Each row is one of 7 crystals of space group Pm. The columns give lattice parameter b and formation energy. Every value was calculated with optB88-vdW, using VASP 6.6.1.

| crystal | b (Å) | formation energy (eV/atom) |
|---|---|---|
| NiPtSiGe | 3.5679 | -0.438 |
| Ni4Si3Ge | 3.4074 | -0.381 |
| PdPt3Si3Ge | 3.6280 | -0.532 |
| GeSnSe3S | 3.7330 | -0.265 |
| CoPd2PtGe4 | 3.5784 | -0.369 |
| WMoS4 | 3.2234 | -0.854 |
| GeSnSeS3 | 3.6352 | -0.377 |

- For formation energy, GeSnSe3S leads with -0.265 eV/atom. WMoS4 comes last with -0.854 eV/atom.
- The lattice parameter b and the formation energy tend to rise together. Crystals with a larger lattice parameter b mostly have a higher formation energy.
- The trend fails for PdPt3Si3Ge and Ni4Si3Ge. By lattice parameter b, PdPt3Si3Ge is ahead: 3.6280 Å against 3.4074 Å. By formation energy, the result is lower for PdPt3Si3Ge: -0.532 eV/atom against -0.381 eV/atom.